The table below lists the mean nearest-neighbour distance and surface energy of 16 films with (11-20) faces that contain nickel. I calculate all values with PET-OMat-S in UPET.

```
crystal	crystal structure	film	mean nearest-neighbour distance (Å)	surface energy (J/m²)
CoNi(11-20)	R-3m	3.7 Å	2.33	2.446
Ni6Pt(11-20)	R-3m	5.1 Å	2.42	2.276
FeNiRh2(11-20)	P-6m2	7.8 Å	2.50	2.243
FeCoNi(11-20)	P3m1	6.0 Å	2.39	2.208
CoNiCu(11-20)	P3m1	4.9 Å	2.39	2.176
Co2NiMo2Si4(11-20)	P3m1	3.7 Å	2.28	1.727
Al4NiRu(11-20)	R-3m	8.1 Å	2.44	1.375
Al3CoNiAg(11-20)	P3m1	4.2 Å	2.48	1.234
Al3Ni(11-20)	R-3m	7.1 Å	2.50	1.219
Al7Ni(11-20)	P-6m2	5.7 Å	2.59	1.006
NiRuGe4(11-20)	R-3m	8.1 Å	2.46	0.897
NiAuSn2(11-20)	P-3m1	8.4 Å	2.60	0.801
ZnInNiSb(11-20)	P3m1	6.4 Å	2.55	0.716
Ni2SeS(11-20)	P-6m2	5.3 Å	2.27	0.402
NiSnAs2(11-20)	R3m	8.0 Å	2.46	0.243
NiS(11-20)	NiAs type	3.4 Å	2.24	0.139
```

Here the surface energy and the mean nearest-neighbour distance seem unrelated, at least in any way the table makes clear.